I ran PBEsol calculations in Quantum ESPRESSO 7.5 for 12 gallium-doped crystals, and the table gives the resulting substitution energy and maximum gap near the Fermi level.

```
crystal	crystal structure	defect	substitution energy (eV)	max. gap near the Fermi level (eV)
Ti2MnNiO6	R3	Ga-doped, cell of 40 atoms	3.92	0.539
LaCrO3	R-3c	Ga-doped, cell of 40 atoms	0.56	1.294
SiGeSnN4	Cc	Ga-doped, cell of 28 atoms	-0.54	1.686
MgZnO2	I-42d	Ga-doped, +0.75% biaxial strain in the (001) plane, cell of 32 atoms	0.10	1.827
In2Ge2O7	C2/m	Ga-doped, cell of 33 atoms	2.05	1.856
Mg2SiSnN4	I-4	Ga-doped, +3% biaxial strain in the (001) plane, cell of 32 atoms	4.08	1.950
Zn2SiO4	I-42d	Ga-doped, cell of 28 atoms	5.36	2.454
Ba2TiSnO6	Fm-3m	Ga-doped, cell of 40 atoms	6.05	2.591
ScZnAlO4	R3m	Ga-doped, cell of 28 atoms	0.91	3.096
Si3GeO8	Cmmm	Ga-doped, cell of 24 atoms	4.47	3.628
CaSiO3	P-1	Ga-doped, cell of 30 atoms	5.98	4.599
BeO	P4_2/mnm	Ga-doped, cell of 32 atoms	6.09	4.604
```

Crystals with a larger maximum gap near the Fermi level tend to have a higher substitution energy as well, although the trend is not strict. This does not hold for Ga-doped MgZnO2 and Ga-doped Ti2MnNiO6. Although the maximum gap near the Fermi level of Ga-doped MgZnO2 is larger (1.827 eV compared with 0.539 eV), its substitution energy is lower (0.10 eV compared with 3.92 eV). The substitution energy ranges from -0.54 eV for Ga-doped SiGeSnN4 to 6.09 eV for Ga-doped BeO.